Calculations with TPSS, performed in VASP, provide the net spin moment per atom and density of states near the Fermi level of the 7 crystals that contain lanthanum shown below. Before these calculations, all structures had been relaxed using PBEsol.

| crystal | net moment per atom (μB) | DOS within 0.2 eV of the Fermi level (states/eV per atom) |
|---|---|---|
| LaFeO3 (Imma) | 0.60 | 0.513 |
| LaFeO3 (cubic perovskite) | 0.52 | 0.502 |
| La2CoO4 (I4/mmm) | 0.20 | 0.289 |
| La2AlFeO6 (R-3) | 0.10 | 0.465 |
| La2ZrCoO6 (P4/mmm) | 0.09 | 0.107 |
| La2TiCoO6 (P4/mmm) | 0.08 | 0.113 |
| La2AlRuO6 (P4/mmm) | 0.00 | 0.365 |

Across the table, the net spin moment per atom is usually larger where the density of states near the Fermi level is higher. The tendency does not hold for La2AlRuO6 and La2ZrCoO6: La2AlRuO6 has the higher density of states near the Fermi level of the two, 0.365 states/eV per atom against 0.107 states/eV per atom, but its net spin moment per atom, 0.00 μB, is smaller than that of La2ZrCoO6, 0.09 μB. The largest net spin moment per atom belongs to LaFeO3 (Imma) (0.60 μB), the smallest to La2AlRuO6 (0.00 μB).